This table contains calculated values of the band gap and effective hole mass for 6 crystals of space group C2/m that contain selenium. The calculations were made with r2SCAN in VASP 6.6.1. The crystal structures were relaxed with r2SCAN+D3(BJ) before these calculations. Unlike the other values, the mean atomic mass is obtained from the formula alone.

| crystal | band gap (eV) | hole mass (mₑ) | mean atomic mass (u) |
|---|---|---|---|
| Bi2Sb4Te3Se6 | 0.595 | 0.313 | 117 |
| WMoTeSe3 | 0.827 | 1.088 | 107 |
| ZrHf4Se10 | 0.770 | 0.541 | 106 |
| InSe | 1.368 | 0.317 | 97 |
| ZrHf2Se2S4 | 1.069 | 0.715 | 82 |
| GaSe | 1.065 | 0.321 | 74 |

Among the crystals listed, the band gap is largest for InSe at 1.368 eV and smallest for Bi2Sb4Te3Se6 at 0.595 eV. The band gap mostly decreases as the mean atomic mass increases. This does not hold for InSe and GaSe. The mean atomic mass of InSe is higher, 97 u against 74 u, while its band gap is larger, 1.368 eV against 1.065 eV.